For this report, the lattice parameter a, formation energy and maximum zone-centre phonon frequency without LO shift of 14 crystals of space group P312 were calculated with MACE-MPA-0 using MACE, and the results are collected in the following table.

\begin{tabular}{lrrr}
\hline
crystal & a (Å) & formation energy (eV/atom) & max. phonon at Γ, no LO shift (cm⁻¹) \\
\hline
Co2Cu3AuSn6 & 7.15 & -0.04 & 218.79 \\
KMnCuCl6 & 6.32 & -1.16 & 276.30 \\
InAg5SbO6 & 5.78 & -0.86 & 522.17 \\
InAg5PO6 & 5.53 & -0.89 & 634.76 \\
PbBiSbO6 & 5.52 & -1.34 & 587.93 \\
CaBiAsO6 & 5.26 & -1.71 & 610.69 \\
TaPbAsO6 & 5.22 & -2.04 & 715.26 \\
SrNbAsO6 & 5.19 & -2.39 & 702.57 \\
LaTiSO6 & 4.97 & -2.38 & 669.18 \\
TiAl10W & 4.91 & -0.19 & 339.21 \\
YTiSO6 & 4.89 & -2.34 & 667.02 \\
Al10WMo & 4.88 & -0.20 & 325.32 \\
Al7Ni3WMo & 4.82 & -0.21 & 321.20 \\
ScTiSO6 & 4.79 & -2.28 & 669.14 \\
\hline
\end{tabular}

The two ends of the range of formation energy are Co2Cu3AuSn6, with the highest formation energy of -0.04 eV/atom, and SrNbAsO6, with the lowest formation energy of -2.39 eV/atom. The maximum zone-centre phonon frequency without LO shift and the formation energy appear to be inversely linked, since a higher maximum zone-centre phonon frequency without LO shift generally comes with a lower formation energy in this set. Not all crystals fit this pattern, as the case of TiAl10W and KMnCuCl6 shows: the maximum zone-centre phonon frequency without LO shift of TiAl10W is higher (339.21 cm⁻¹ against 276.30 cm⁻¹), while its formation energy is higher (-0.19 eV/atom against -1.16 eV/atom). If the table is split into the 9 crystals that contain oxygen and the others, the mean formation energy is -1.80 eV/atom for the first group and -0.36 eV/atom for the second. When only one element is changed down a group, as in ScTiSO6 -2.28 eV/atom, YTiSO6 -2.34 eV/atom, LaTiSO6 -2.38 eV/atom, the formation energy goes down at every step.